# Calculated maximum atomic spin moment and density of states near the Fermi level of crystals that contain boron

Below are calculated values of the maximum atomic spin moment and density of states near the Fermi level for 6 crystals that contain boron. The method is revPBE, and the program is GPAW. The crystal structures had been relaxed with PBE before these calculations.

| crystal | structure | max. spin moment of an atom (μB) | DOS within 0.2 eV of the Fermi level (states/eV per atom) |
|---|---|---|---|
| MnB | Pnma | 1.911 | 0.5 |
| VBO3 | R-3c | 1.873 | 0.4 |
| MnFe3B4 | Pm | 1.691 | 0.6 |
| Fe3CoB4 | Pm | 1.311 | 0.7 |
| Co2B | I4/mcm | 1.098 | 1.0 |
| FeCoB2 | Amm2 | 1.015 | 0.6 |

- At the top of the range in density of states near the Fermi level stands Co2B, with 1.0 states/eV per atom. At the bottom stands VBO3, with 0.4 states/eV per atom.
- In most cases, a higher density of states near the Fermi level goes with a smaller maximum atomic spin moment.
- Fe3CoB4 does not fit the pattern when set beside FeCoB2. Its density of states near the Fermi level is higher (0.7 states/eV per atom against 0.6 states/eV per atom). Its maximum atomic spin moment is larger (1.311 μB against 1.015 μB).